The table below lists the electron affinity and band gap of 10 films with (010) faces, all calculated with PBEsol in VASP.

| crystal | crystal structure | film | electron affinity (eV) | band gap (eV) |
|---|---|---|---|---|
| NbNO(010) | P2_1/c | 7.5 Å | 2.3 | 0.9 |
| ZnCdO2(010) | Cm | 6.8 Å | 5.1 | 0.9 |
| ZnCdHg4Se6(010) | Cm | 6.4 Å | 4.5 | 1.0 |
| Al5InP6(010) | Cm | 17.6 Å | 4.6 | 1.1 |
| AlGa2AsP2(010) | Imm2 | 3.9 Å | 3.7 | 1.8 |
| La2S2O(010) | Pnma | 8.1 Å | 2.2 | 2.2 |
| TaInO4(010) | P2/c | 11.6 Å | 4.0 | 3.1 |
| Li4TaAlO6(010) | Amm2 | 15.5 Å | 1.9 | 3.2 |
| Li5AlO4(010) | Pmmn | 9.6 Å | 1.6 | 3.3 |
| Cs2BrClO6(010) | Cm | 9.6 Å | 2.3 | 4.3 |

- We split the table into the 7 crystals that contain oxygen and the others. The mean band gap is 2.6 eV for the first group and 1.3 eV for the second.
- When we compare the electron affinity with the band gap, we see that a larger electron affinity usually comes with a smaller band gap.
- One case that goes against this is Al5InP6(010) compared with NbNO(010). With an electron affinity of 4.6 eV against 2.3 eV, Al5InP6(010) has the larger electron affinity, but its band gap of 1.1 eV is larger than the 0.9 eV of NbNO(010).